**Crystals of three elements: Poisson's ratio and elastic constant C12**

This table covers 12 crystals of three elements. For each, it gives the Poisson's ratio and elastic constant C12. We calculated them with PET-OMat-S in UPET 0.3.1.

| crystal | Poisson's ratio | C12 (GPa) |
|---|---|---|
| ZnCr4Ga (P4/nmm) | 0.1485 | 25.98 |
| Al3CuPt (P3m1) | 0.2768 | 84.64 |
| Ta2Co9W (R3m) | 0.2772 | 163.71 |
| In4Sb3As (P-43m) | 0.2845 | 29.39 |
| In3NiPd (P3m1) | 0.3110 | 66.68 |
| TaAlPt (half-Heusler) | 0.3180 | 126.06 |
| HfNiN2 (I4_1/amd) | 0.3252 | 99.93 |
| InFe6Si (R-3m) | 0.3287 | 79.07 |
| Al3NiCu2 (P4/mmm) | 0.3584 | 125.18 |
| TiAl2Pt (Heusler) | 0.3650 | 116.95 |
| CoIrSi4 (R-3m) | 0.3733 | 110.65 |
| CaCdO2 (P-4m2) | 0.3898 | 57.23 |

CaCdO2 has the highest Poisson's ratio in the table, 0.3898. ZnCr4Ga has the lowest, 0.1485. We find no clear link between the Poisson's ratio and the elastic constant C12 here.